Shear modulus, bulk modulus and volume per atom of crystals of space group P2/m

The rows hold 15 crystals of space group P2/m. Their shear modulus, bulk modulus and volume per atom are calculated values, obtained with MEAM in LAMMPS 22 Jul 2025.

| crystal | shear modulus (GPa) | bulk modulus (GPa) | volume per atom (Å³) |
|---|---|---|---|
| Al7Co | 38.37 | 95.2 | 15.301 |
| CoCu5 | 55.37 | 155.7 | 11.767 |
| Al7Co2Ni5 | 86.89 | 157.6 | 11.918 |
| Al2CoNi | 86.63 | 159.9 | 11.860 |
| MnFe3 | 80.10 | 160.0 | 11.856 |
| MnFe7 | 82.98 | 166.0 | 11.794 |
| MnFe2Ni3 | 38.69 | 171.8 | 11.566 |
| Mn3Co2Ni7 | 73.63 | 180.2 | 11.271 |
| Ni5Pd3 | 70.67 | 187.2 | 12.634 |
| Ni5Pd | 80.92 | 187.3 | 11.726 |
| Ni7Pd | 83.84 | 187.6 | 11.541 |
| MnFe2Co2Ni7 | 84.07 | 188.2 | 11.252 |
| MnFeCo2 | 58.34 | 192.0 | 11.388 |
| Fe3Co2Ni7 | 91.99 | 194.3 | 11.249 |
| Fe3Co2Ni | 65.86 | 203.4 | 11.594 |

Al7Co has the largest volume per atom in the table, 15.301 Å³. Fe3Co2Ni7 has the smallest volume per atom, 11.249 Å³. Where the bulk modulus is higher, the volume per atom is mostly smaller.

One exception is Ni5Pd3. Its bulk modulus is higher than that of CoCu5, 187.2 GPa against 155.7 GPa. Yet its volume per atom is larger, 12.634 Å³ against 11.767 Å³. Of the crystals, 3 contain aluminium. Their mean volume per atom is 13.026 Å³, against 11.636 Å³ for the others.